## Tabulated electron affinity, ionisation energy and band gap of single layers

Listed below are 7 single layers together with their electron affinity, ionisation energy and band gap, as calculated with PBE+D4 using CP2K 2026.2. All calculations start from structures relaxed beforehand with PBE.

```
crystal  electron affinity (eV)  ionisation energy (eV)  band gap (eV)
InTe                       4.04                    5.37            1.3
InSe                       4.56                    5.95            1.4
InS                        4.76                    6.41            1.6
CdI2                       3.89                    6.45            2.6
MgCdI4                     4.09                    6.51            2.4
Mg3CdI8                    4.02                    6.61            2.6
MgI2                       3.10                    6.79            3.7
```

Among these crystals, MgI2 has the highest ionisation energy, at 6.79 eV, and InTe the lowest, at 5.37 eV. The ionisation energy and the band gap tend to rise together: where the ionisation energy is higher, the band gap is mostly larger too. The comparison of MgCdI4 with CdI2 departs from the trend: the ionisation energy is 6.51 eV for MgCdI4 and 6.45 eV for CdI2, but the band gap is 2.4 eV and 2.6 eV, so MgCdI4 has the smaller value. The 3 crystals that contain indium have a mean ionisation energy of 5.91 eV, while the others average 6.59 eV. Although the ionisation energy of InS (6.41 eV) is close to that of CdI2 (6.45 eV), their band gap differs clearly: 1.6 eV against 2.6 eV.